Using UPET, the surface energy and mean nearest-neighbour distance of 8 films with (10-10) faces were calculated with PET-MAD-S 1.6. The results are tabulated below.

| crystal | crystal structure | film | surface energy (J/m²) | mean nearest-neighbour distance (Å) |
|---|---|---|---|---|
| Pb3Te2S(10-10) | P-3m1 | 11.7 Å | 0.4 | 2.981 |
| Ba3BiN(10-10) | P6_3/mmc | 20.2 Å | 0.4 | 2.888 |
| Al2In(10-10) | CdI2 type | 8.0 Å | 0.6 | 2.771 |
| Al(10-10) | hcp | 9.8 Å | 1.0 | 2.816 |
| Al3Cu2(10-10) | P-3m1 | 14.4 Å | 1.7 | 2.446 |
| MoGe(10-10) | P6/mmm | 6.2 Å | 2.2 | 2.578 |
| NbN(10-10) | NiAs type | 5.2 Å | 2.2 | 2.118 |
| TaNbC2(10-10) | R-3m | 5.5 Å | 3.5 | 2.045 |

In general, the surface energy is lower where the mean nearest-neighbour distance is larger. Not all crystals follow this pattern. For Al(10-10), the mean nearest-neighbour distance is 2.816 Å and thus larger than the 2.771 Å of Al2In(10-10), while the surface energy of Al(10-10) (1.0 J/m²) is higher than that of Al2In(10-10) (0.6 J/m²).